Minimum direct gaps of crystals that contain magnesium

The following table holds calculated values. It gives the minimum direct gaps for 16 crystals that contain magnesium. The calculations used PBE in GPAW. The geometries come from an earlier relaxation with r2SCAN, a separate method. The mean atomic mass is not a result of the calculations. It follows from the formula of each crystal.

| crystal | structure | minimum direct gap (eV) | mean atomic mass (u) |
|---|---|---|---|
| MgHg4S5 | I-4 | 0.33 | 98.70 |
| KMgBi | P4/nmm | 0.53 | 90.79 |
| MgZnGe2O6 | Cm | 0.66 | 33.09 |
| MgCd2Se3 | Cmc2_1 | 1.20 | 81.01 |
| Mg2Zn3CdO6 | Cm | 1.24 | 37.76 |
| BaCaMg4P4 | P2/m | 1.28 | 39.85 |
| Mg2CdGe3O6 | Cm | 1.39 | 39.58 |
| MgZnCd2S4 | P3m1 | 1.52 | 55.34 |
| MgPbS2 | Pmmn | 1.55 | 73.91 |
| Mg3Cd3SeS5 | P3m1 | 1.61 | 54.12 |
| MgZn2Se3 | Imm2 | 1.71 | 65.33 |
| Mg4Se3S | P-43m | 2.77 | 45.77 |
| Mg3ZnSi2Ge2N8 | P1 | 3.42 | 28.24 |
| MgZnSi2O6 | C2/c | 4.33 | 24.18 |
| MgCN2 | R-3m | 4.74 | 16.08 |
| MgF2 | Pa-3 | 7.16 | 20.77 |

- The largest minimum direct gap belongs to MgF2. The smallest minimum direct gap belongs to MgHg4S5.
- In most cases, the crystal with the larger minimum direct gap has the lower mean atomic mass.
- Compare MgZn2Se3 with MgZnGe2O6. The minimum direct gap is larger for MgZn2Se3 (1.71 eV against 0.66 eV). The mean atomic mass is higher for MgZn2Se3 (65.33 u against 33.09 u). This runs against the tendency.